### Calculated minimum direct gap and effective hole mass of crystals with the half-Heusler structure

Below are the minimum direct gap and effective hole mass of 9 crystals with the half-Heusler structure. All values come from PBE calculations run in FLEUR. Geometries were taken from a prior relaxation with PBEsol.

<table>
<tr><th>crystal</th><th>minimum direct gap (eV)</th><th>hole mass (mₑ)</th></tr>
<tr><td>ZrCoSb</td><td>1.79</td><td>1.22</td></tr>
<tr><td>ZrCoP</td><td>2.04</td><td>1.22</td></tr>
<tr><td>ZrCoAs</td><td>1.98</td><td>1.19</td></tr>
<tr><td>VCoSi</td><td>1.05</td><td>0.68</td></tr>
<tr><td>ZrNiGe</td><td>1.02</td><td>0.60</td></tr>
<tr><td>HfNiGe</td><td>1.25</td><td>0.53</td></tr>
<tr><td>HfPtGe</td><td>1.34</td><td>0.32</td></tr>
<tr><td>LiZnP</td><td>1.73</td><td>0.23</td></tr>
<tr><td>LiCdP</td><td>0.74</td><td>0.17</td></tr>
</table>

The minimum direct gap and the effective hole mass tend to rise together: a larger minimum direct gap usually goes with a larger effective hole mass. LiZnP departs from this pattern relative to VCoSi. Its minimum direct gap is larger, 1.73 eV against 1.05 eV, while its effective hole mass is smaller, 0.23 mₑ against 0.68 mₑ. HfPtGe compared with ZrNiGe gives a second exception. Its minimum direct gap is larger (1.34 eV against 1.02 eV), and its effective hole mass is nevertheless smaller (0.32 mₑ against 0.60 mₑ). The effective hole mass follows no steady trend in the series ZrCoP 1.22 mₑ, ZrCoAs 1.19 mₑ, ZrCoSb 1.22 mₑ.